For 13 crystals of space group R-3, the elastic constant C33, elastic constant C44 and lattice parameter a were calculated with PET-OMat-S+D3(BJ). The calculations were done in UPET. The table shows the results.

\begin{tabular}{lrrr}
\hline
crystal & C33 (GPa) & C44 (GPa) & a (Å) \\
\hline
Al6TeO12 & 329 & 145.7 & 8.65 \\
Al6MoO12 & 341 & 135.2 & 8.63 \\
Na2SnTeO6 & 225 & 58.8 & 5.52 \\
Na2MoSnO6 & 222 & 37.6 & 5.50 \\
LuScB2S6 & 79 & 34.0 & 5.99 \\
ScInB2S6 & 86 & 30.8 & 5.96 \\
YScB2S6 & 81 & 30.2 & 6.02 \\
LaScB2S6 & 70 & 12.1 & 6.10 \\
HfSn2S6 & 43 & 12.0 & 6.34 \\
Cu2GeCl6 & 35 & 9.8 & 6.19 \\
ZnSnS3 & 37 & 5.9 & 6.38 \\
BiSbI6 & 18 & 5.8 & 7.44 \\
HgSnS3 & 46 & 5.3 & 6.58 \\
\hline
\end{tabular}

When the elastic constant C44 is higher, the elastic constant C33 is usually higher too. The trend does not hold for Cu2GeCl6 and HgSnS3. Cu2GeCl6 has an elastic constant C44 of 9.8 GPa, while HgSnS3 has 5.3 GPa. However, Cu2GeCl6 has an elastic constant C33 of 35 GPa, which is lower than the 46 GPa of HgSnS3.